Shear modulus and elastic constant C13 of crystals that contain tin, as calculated

What you see in the table are the shear modulus and elastic constant C13 of 7 crystals that contain tin, calculated with rVV10 using the unnamed plane-wave code.

```
crystal    structure  shear modulus (GPa)  C13 (GPa)
AlSnTe3        P-31m                    8      10.27
SnSe2      CdI2 type                   16      21.42
Sc2SnTe4        R-3m                   17      19.22
NbSn3S8        P-3m1                   18      16.29
GeSnSeS3        P3m1                   20      16.68
PtSnS4         P-3m1                   26      23.42
TiSnPb2O6       P4mm                   36      67.42
```

If you scan the elastic constant C13 column, the top value belongs to TiSnPb2O6 with 67.42 GPa and the bottom value to AlSnTe3 with 10.27 GPa. As a rough pattern, crystals with a higher elastic constant C13 also tend to have a higher shear modulus, though not every pair follows it. SnSe2 and NbSn3S8 go against the trend. SnSe2 has the higher elastic constant C13 of the two (21.42 GPa versus 16.29 GPa), but its shear modulus of 16 GPa is lower than the 18 GPa we get for NbSn3S8.